# Volume per atom and maximum zone-centre phonon frequency without LO shift of crystals of two elements

For 11 crystals of two elements I calculated the volume per atom and maximum zone-centre phonon frequency without LO shift with PET-OMAD-S, using UPET. The results are in the table.

```
crystal,structure,volume per atom (Å³),"max. phonon at Γ, no LO shift (cm⁻¹)"
BeF2,P3_121,11.355,858.3
HfCo2,cubic Laves,12.927,323.4
TiCu,Pnma,13.792,290.8
NbMo3,P2/m,15.801,255.3
NbGe2,I4/mmm,15.965,204.7
LiAl3,Cu3Au type,15.992,365.3
Ti2Ir,I4/mcm,16.387,254.4
YAu,CsCl type,22.320,106.4
GeSn,Fmmm,22.795,203.0
InCl,Cmcm,27.696,130.7
SiPb2,Imm2,33.151,280.8
```

The volume per atom ranged from 11.355 Å³ for BeF2 up to 33.151 Å³ for SiPb2. There was a general tendency for a higher maximum zone-centre phonon frequency without LO shift to go with a smaller volume per atom. This did not hold for SiPb2 compared with NbGe2. With a higher maximum zone-centre phonon frequency without LO shift of 280.8 cm⁻¹ against 204.7 cm⁻¹, SiPb2 still had a larger volume per atom, 33.151 Å³ against 15.965 Å³.